The table below lists the volume per atom and maximum zone-centre phonon frequency without LO shift of 9 crystals that contain rhodium, all calculated with PBEsol in VASP.

```
crystal,structure,volume per atom (Å³),"max. phonon at Γ, no LO shift (cm⁻¹)"
CoRh,NiAs type,12.256,273
AlRh,CsCl type,13.129,290
GaRh,CsCl type,13.443,194
TaCu2Rh,P4/mmm,13.561,217
YRh3C,Pm-3m,14.003,382
Ga3Rh,Cu3Au type,14.634,193
TaRhWMo,F-43m,15.542,222
InRh,CsCl type,16.236,179
HfRh,CsCl type,16.775,148
```

Of the crystals listed, YRh3C has the highest maximum zone-centre phonon frequency without LO shift, 382 cm⁻¹, and HfRh the lowest, 148 cm⁻¹. On the whole, the maximum zone-centre phonon frequency without LO shift is lower where the volume per atom is larger.

YRh3C and CoRh go against this trend. YRh3C has the larger volume per atom of the two (14.003 Å³ against 12.256 Å³), yet its maximum zone-centre phonon frequency without LO shift, 382 cm⁻¹, is higher than that of CoRh, 273 cm⁻¹. The series AlRh 290 cm⁻¹, GaRh 194 cm⁻¹, InRh 179 cm⁻¹ replaces a single element by the next one down its group, and each step lowers the maximum zone-centre phonon frequency without LO shift.